## Calculated elastic constant C11 and minimum direct gap of crystals that contain boron

Listed here are 7 crystals that contain boron together with their elastic constant C11 and minimum direct gap, each calculated with rev-vdW-DF2 in CP2K.

```
crystal            C11 (GPa)  minimum direct gap (eV)
BN (zinc blende)       774.9                     8.77
BP (wurtzite)          403.3                     2.82
BP (zinc blende)       340.2                     3.48
BAs (zinc blende)      263.2                     3.31
BSb (zinc blende)      181.0                     2.65
In2BP3 (I-4m2)         130.3                     0.27
B2Te5 (I4/m)            57.8                     0.99
```

On the whole, the minimum direct gap is larger where the elastic constant C11 is higher, though the tendency is not strict. Comparing BP (wurtzite) with BP (zinc blende) gives a counterexample. The elastic constant C11 is higher for BP (wurtzite) (403.3 GPa against 340.2 GPa), while the minimum direct gap is smaller (2.82 eV against 3.48 eV). The elastic constant C11 decreases monotonically in the series BN 774.9 GPa, BP (zinc blende) 340.2 GPa, BAs 263.2 GPa, BSb 181.0 GPa, in which one element descends through its group.